We have now calculated the bulk modulus and shear modulus for 11 crystals of space group Imma, using PET-MAD-S 1.6 in UPET, and the results are collected in the table.

| crystal | bulk modulus (GPa) | shear modulus (GPa) |
|---|---|---|
| ZrPtS4 | 43 | 25 |
| AlCuAg | 98 | 35 |
| CaMgS2 | 69 | 45 |
| ZrAlAu | 124 | 71 |
| ZrSnSe4 | 37 | 21 |
| PdMoS4 | 46 | 20 |
| CdCuAg | 89 | 29 |
| ZrHfIn2N4 | 197 | 123 |
| Si2C | 148 | 81 |
| Si2Ge | 81 | 51 |
| ZrSnS4 | 43 | 26 |

Where the bulk modulus is higher, the shear modulus is usually higher too. The trend does not hold for AlCuAg compared with Si2Ge. With 98 GPa against 81 GPa, AlCuAg has the higher bulk modulus, but its shear modulus of 35 GPa is lower than that of Si2Ge, which is 51 GPa.

A further exception is CdCuAg compared with CaMgS2. Although the bulk modulus of CdCuAg is higher (89 GPa versus 69 GPa), its shear modulus is lower (29 GPa versus 45 GPa). The shear modulus ranges from 20 GPa for PdMoS4 up to 123 GPa for ZrHfIn2N4.